### Crystals of space group I4mm compared by c-axis product of resistivity and mean free path and shear modulus

The table below lists the c-axis product of resistivity and mean free path and shear modulus of 14 crystals of space group I4mm, all calculated with PBEsol in the unnamed code.

| crystal | c-axis product of resistivity and mean free path (×10⁻¹⁶ Ω m²) | shear modulus (GPa) |
|---|---|---|
| HfNbVN3 | 164.090 | 110.24 |
| MoSiGe | 45.429 | 168.22 |
| Ti2MoCN2 | 28.215 | 161.11 |
| HfTi2CN2 | 18.167 | 195.60 |
| BaZn3Ga | 15.807 | 22.60 |
| SrMg2AlIn | 15.005 | 11.42 |
| VSiGe | 14.803 | 127.33 |
| NiCuSn | 9.767 | 32.31 |
| AlNiPt | 9.748 | 74.46 |
| Ti2NbC2N | 8.563 | 208.64 |
| InNiCu | 7.437 | 27.91 |
| TiTaNbN3 | 6.433 | 172.61 |
| TaWGe | 5.910 | 81.06 |
| VWGe | 5.653 | 88.73 |

Looking down the shear modulus column, the largest value belongs to Ti2NbC2N (208.64 GPa) and the smallest to SrMg2AlIn (11.42 GPa). In this table, the c-axis product of resistivity and mean free path and the shear modulus show no clear relation to each other. SrMg2AlIn and VSiGe are almost twins in c-axis product of resistivity and mean free path (15.005 ×10⁻¹⁶ Ω m² and 14.803 ×10⁻¹⁶ Ω m²) but not in shear modulus, where they reach 11.42 GPa and 127.33 GPa. The mean shear modulus is 184.49 GPa among the 4 crystals that contain titanium, compared with 74.43 GPa among the rest.